Data set: change in volume per atom and distance to the site's neighbours of hafnium-doped crystals

The data set covers 7 hafnium-doped crystals. Their change in volume per atom and distance to the site's neighbours are computed values, from CHGNet 0.3.0+D3(BJ) calculations run in the chgnet package.

<table>
<tr><th>crystal</th><th>crystal structure</th><th>defect</th><th>change in volume (%)</th><th>mean distance to neighbours (Å)</th></tr>
<tr><td>BaSrTi2O6</td><td>Pmm2</td><td>Hf-doped, cell of 40 atoms</td><td>1.88</td><td>2.06</td></tr>
<tr><td>Li2TaNbO6</td><td>R-3</td><td>Hf-doped, cell of 40 atoms</td><td>0.77</td><td>2.07</td></tr>
<tr><td>KNbO3</td><td>Pm</td><td>Hf-doped, +2.25% biaxial strain in the (001) plane, cell of 30 atoms</td><td>0.58</td><td>2.08</td></tr>
<tr><td>LuYAl2O6</td><td>Imm2</td><td>Hf-doped, cell of 40 atoms</td><td>0.54</td><td>2.10</td></tr>
<tr><td>ZrSe2</td><td>CdI2 type</td><td>Hf-doped, cell of 27 atoms</td><td>-0.22</td><td>2.66</td></tr>
<tr><td>BaZrO3</td><td>cubic perovskite</td><td>Hf-doped, cell of 40 atoms</td><td>-0.43</td><td>2.10</td></tr>
<tr><td>BiF5</td><td>I4/m</td><td>Hf-doped, cell of 24 atoms</td><td>-4.27</td><td>2.02</td></tr>
</table>

At 1.88 %, the change in volume per atom of Hf-doped BaSrTi2O6 is the largest in the table, whereas that of Hf-doped BiF5, at -4.27 %, is the smallest. Across these entries, distance to the site's neighbours does not follow change in volume per atom in any obvious way.